The transverse speed of sound, longitudinal speed of sound and density of states near the Fermi level given here for 12 crystals that contain molybdenum are results of PBE calculations run in VASP.

```json
[
  {"crystal": "NbCr2MoN2 (P4mm)", "transverse speed of sound (km/s)": 4.287, "longitudinal speed of sound (km/s)": 7.8, "DOS within 0.2 eV of the Fermi level (states/eV per atom)": 0.429},
  {"crystal": "HfWMo2N4 (P2/m)", "transverse speed of sound (km/s)": 4.069, "longitudinal speed of sound (km/s)": 7.0, "DOS within 0.2 eV of the Fermi level (states/eV per atom)": 0.447},
  {"crystal": "HfMoN2 (P-3m1)", "transverse speed of sound (km/s)": 4.097, "longitudinal speed of sound (km/s)": 6.9, "DOS within 0.2 eV of the Fermi level (states/eV per atom)": 0.286},
  {"crystal": "MoH2 (fluorite)", "transverse speed of sound (km/s)": 3.496, "longitudinal speed of sound (km/s)": 6.6, "DOS within 0.2 eV of the Fermi level (states/eV per atom)": 0.422},
  {"crystal": "MoSiAs (P4/nmm)", "transverse speed of sound (km/s)": 3.458, "longitudinal speed of sound (km/s)": 6.2, "DOS within 0.2 eV of the Fermi level (states/eV per atom)": 0.589},
  {"crystal": "NbW2Mo3 (Cmm2)", "transverse speed of sound (km/s)": 3.025, "longitudinal speed of sound (km/s)": 5.7, "DOS within 0.2 eV of the Fermi level (states/eV per atom)": 0.496},
  {"crystal": "Nb2WMo2 (I4/mmm)", "transverse speed of sound (km/s)": 2.907, "longitudinal speed of sound (km/s)": 5.6, "DOS within 0.2 eV of the Fermi level (states/eV per atom)": 0.538},
  {"crystal": "TiMo (Cmmm)", "transverse speed of sound (km/s)": 2.404, "longitudinal speed of sound (km/s)": 5.6, "DOS within 0.2 eV of the Fermi level (states/eV per atom)": 1.218},
  {"crystal": "TaMo2 (Fmmm)", "transverse speed of sound (km/s)": 2.815, "longitudinal speed of sound (km/s)": 5.5, "DOS within 0.2 eV of the Fermi level (states/eV per atom)": 0.534},
  {"crystal": "PtIrWMo (Pmm2)", "transverse speed of sound (km/s)": 3.097, "longitudinal speed of sound (km/s)": 5.4, "DOS within 0.2 eV of the Fermi level (states/eV per atom)": 0.520},
  {"crystal": "TiTaMo2 (Heusler)", "transverse speed of sound (km/s)": 2.061, "longitudinal speed of sound (km/s)": 4.9, "DOS within 0.2 eV of the Fermi level (states/eV per atom)": 1.218},
  {"crystal": "Cd3Mo (Cu3Au type)", "transverse speed of sound (km/s)": 2.218, "longitudinal speed of sound (km/s)": 4.2, "DOS within 0.2 eV of the Fermi level (states/eV per atom)": 0.525}
]
```

In general, the transverse speed of sound is higher where the longitudinal speed of sound is higher. TiMo and PtIrWMo are one exception to this tendency: TiMo has the higher longitudinal speed of sound (5.6 km/s against 5.4 km/s), yet its transverse speed of sound is lower (2.404 km/s against 3.097 km/s). The mean longitudinal speed of sound is 7.2 km/s for the 3 crystals that contain nitrogen and 5.5 km/s for the others.

The calculations say nothing about whether each crystal can actually be made. Several of them are hypothetical.